**Crystals of space group R-3 that contain oxygen: band gaps from calculation**

We calculated the band gaps of 10 crystals of space group R-3 that contain oxygen using AM05 as implemented in Quantum ESPRESSO. The table below collects the values. The calculations started from structures that had already been relaxed with PBEsol. No calculation was needed for the mean atomic mass, which followed from each formula.

```
crystal,band gap (eV),mean atomic mass (u)
Ir3RuO8,0.00,67.14
Sr2TaBiO6,2.41,66.12
La2PtSiO6,0.00,59.70
Sr2TaAlO6,3.66,47.92
Nb3RuO8,0.00,42.32
CdTiO3,2.99,41.65
Sc2O3,4.15,27.58
CaZnC2O6,4.02,22.55
Li8HfO6,5.54,22.00
NaLiN2O6,3.04,15.39
```

Crystals with a higher mean atomic mass mostly had a smaller band gap. A counterexample came from Sc2O3 and NaLiN2O6: with 27.58 u the mean atomic mass of Sc2O3 was higher than the 15.39 u of NaLiN2O6, but its band gap of 4.15 eV was larger than 3.04 eV. Sr2TaBiO6 and Nb3RuO8 likewise went against the trend. With 66.12 u, Sr2TaBiO6 had a higher mean atomic mass than Nb3RuO8 with 42.32 u, while the band gap of Sr2TaBiO6, 2.41 eV, was larger than that of Nb3RuO8, 0.00 eV. Ir3RuO8 and Sr2TaBiO6 matched closely in mean atomic mass, with 67.14 u and 66.12 u, while their band gaps of 0.00 eV and 2.41 eV were clearly apart.

As is typical for AM05, the calculated band gaps tended to fall below measured values.